Point defects in crystals that contain phosphorus: outward shift of the neighbours, defect formation energy, gap between filled and empty levels and maximum shift of a host atom

The table holds calculated outward shift of the neighbours, defect formation energy, gap between filled and empty levels and maximum shift of a host atom for 8 point defects in crystals that contain phosphorus. All runs used r2SCAN in VASP 6.6.1.

| crystal | crystal structure | defect | mean outward shift of neighbours (Å) | defect formation energy (eV) | gap between filled and empty levels (eV) | max. shift of a host atom (Å) |
|---|---|---|---|---|---|---|
| AlInP2 | P-4m2 | P-on-In antisite, cell of 32 atoms | −0.09 | 2.76 | 0.4 | 0.098 |
| SiP | – | Si-on-P antisite (site 1 of 3), sheet, cell of 36 atoms | 0.08 | 2.39 | 1.0 | 0.129 |
| Cd2AsP3 | C2 | P-on-Cd antisite, cell of 24 atoms | −0.04 | 2.58 | 0.0 | 0.272 |
| Al4AsP3 | Pm | P vacancy (site 1 of 3), cell of 31 atoms | −0.19 | 4.91 | 0.2 | 0.320 |
| Li14P2N6O3 | P-3 | Li vacancy (9-fold site), cell of 24 atoms | −0.06 | 2.33 | 0.0 | 0.350 |
| Al6As3PN2 | P31m | Al-on-As antisite, cell of 36 atoms | 0.03 | 3.26 | 0.1 | 0.405 |
| Ga2AsP | R3m | P vacancy, cell of 27 atoms | −0.18 | 4.03 | 0.0 | 0.636 |
| AlIn2PN2 | Cm | In vacancy (site 3 of 4), cell of 35 atoms | −0.17 | 4.48 | 0.0 | 1.051 |

The maximum shift of a host atom and the gap between filled and empty levels tend to move in opposite directions in this table. Compare the Al-on-As antisite in Al6As3PN2 with the P-on-Cd antisite in Cd2AsP3: the Al-on-As antisite in Al6As3PN2 has the larger maximum shift of a host atom (0.405 Å versus 0.272 Å), but a gap between filled and empty levels (0.1 eV) that is larger than that of the P-on-Cd antisite in Cd2AsP3 (0.0 eV). Defect energies are for neutral defects, with atoms exchanged with the pure elements.